# Calculated longitudinal speed of sound, Poisson's ratio and lattice parameter c for crystals with the hcp structure

Below are longitudinal speed of sound, Poisson's ratio and lattice parameter c of 9 crystals with the hcp structure. All values come from MEAM calculations in LAMMPS 22 Jul 2025.

```
crystal  longitudinal speed of sound (km/s)  Poisson's ratio  c (Å)
Pt                                      4.2           0.3799  4.563
Pd                                      4.7           0.3755  4.530
Li                                      6.2           0.3288  5.082
Zr                                      4.8           0.3237  5.125
Al                                      6.7           0.3189  4.795
Ni                                      5.9           0.2923  4.092
Mg                                      6.0           0.2817  5.197
Y                                       4.1           0.2806  5.762
Ir                                      5.4           0.2506  4.452
```

Al has the highest longitudinal speed of sound in the table, 6.7 km/s. The lowest longitudinal speed of sound, 4.1 km/s, belongs to Y. No clear link between the longitudinal speed of sound and the Poisson's ratio appears here.